Mean nearest-neighbour distance and density of crystals of space group P3m1

Listed here are 12 crystals of space group P3m1 together with their mean nearest-neighbour distance and density. The values come from PET-OMAD-S calculations run in UPET 0.3.1. Unlike the other columns, the mean atomic mass is taken from the formula, not calculated.

| crystal | mean atomic mass (u) | mean nearest-neighbour distance (Å) | density (g/cm³) |
|---|---|---|---|
| CdHg2Te3 | 149.4 | 2.82 | 7.19 |
| GaAuSe2 | 106.2 | 2.47 | 7.08 |
| MgZn2Te3 | 89.6 | 2.66 | 5.02 |
| Ge2Sn5C3 | 77.5 | 2.28 | 6.36 |
| Zr2Mo3Sn2C3 | 74.4 | 2.28 | 7.00 |
| Si5Ge6Pb | 65.3 | 2.43 | 4.78 |
| Si5Pb | 57.9 | 2.39 | 4.23 |
| Al3Sb2N | 56.4 | 2.28 | 4.27 |
| MgZn3Se2S2 | 55.3 | 2.39 | 4.25 |
| YSc3Al2N6 | 30.1 | 2.18 | 4.68 |
| ZrSi2GeO8 | 29.0 | 1.68 | 2.32 |
| Al2BN3 | 17.8 | 1.72 | 3.29 |

In most cases, a crystal whose mean atomic mass is higher also has a larger mean nearest-neighbour distance. One exception is Ge2Sn5C3. Its mean atomic mass of 77.5 u is higher than the 57.9 u of Si5Pb, but its mean nearest-neighbour distance, 2.28 Å, is smaller than that of Si5Pb, 2.39 Å. Zr2Mo3Sn2C3 and MgZn3Se2S2 likewise depart from the pattern. The mean atomic mass is higher for Zr2Mo3Sn2C3 (74.4 u) than for MgZn3Se2S2 (55.3 u), whereas the mean nearest-neighbour distance is smaller for Zr2Mo3Sn2C3 (2.28 Å) than for MgZn3Se2S2 (2.39 Å). At 2.82 Å, the mean nearest-neighbour distance of CdHg2Te3 is the largest in the set. At the other end is ZrSi2GeO8, with 1.68 Å.